For 16 crystals of two elements we calculated the mean nearest-neighbour distance and density with LDA, using VASP, and collected the results in the table below. The mean atomic mass in the table is not a result of the calculations. It follows directly from the formula.

```
crystal           mean nearest-neighbour distance (Å)  mean atomic mass (u)  density (g/cm³)
AlH3 (R-3c)                                      1.72                  7.50             1.60
TiO2 (P6_222)                                    1.80                 26.62             2.29
Ta2O5 (Pbam)                                     1.86                 63.13             6.29
MgO (P4_2/mnm)                                   1.93                 20.15             2.78
Ge3C (P3m1)                                      2.12                 57.48             5.76
YF3 (Immm)                                       2.21                 36.48             4.31
CeO2 (fluorite)                                  2.32                 57.37             7.41
Pt2Ge (P-62m)                                    2.47                154.26            17.07
BeAu (CsCl type)                                 2.52                102.99            13.89
Zn2Ag (P6_3/mmc)                                 2.56                 79.54             9.32
AlAg (P4/nmm)                                    2.75                 67.43             7.09
SrSi (Cmcm)                                      2.82                 57.85             3.69
ZrNb (Cmmm)                                      2.90                 92.06             8.03
BaGe (Cmcm)                                      2.98                104.98             5.66
MgIn (CsCl type)                                 3.05                 69.56             5.30
SbI (NiAs type)                                  3.28                124.33             7.12
```

As a rule, the mean nearest-neighbour distance is larger where the mean atomic mass is higher. This is a tendency, not a strict law. Pt2Ge and MgIn are an example where the tendency fails: the mean atomic mass of Pt2Ge is higher (154.26 u against 69.56 u), and still its mean nearest-neighbour distance, 2.47 Å, is smaller than the 3.05 Å found for MgIn. Ta2O5 and YF3 also go against the tendency. The mean atomic mass of Ta2O5 is 63.13 u and that of YF3 is 36.48 u, while their mean nearest-neighbour distances are 1.86 Å and 2.21 Å, so the mean nearest-neighbour distance of Ta2O5 is smaller. With mean atomic masses of 57.48 u and 57.85 u, Ge3C and SrSi are nearly alike in this respect. Their mean nearest-neighbour distances, however, are 2.12 Å and 2.82 Å.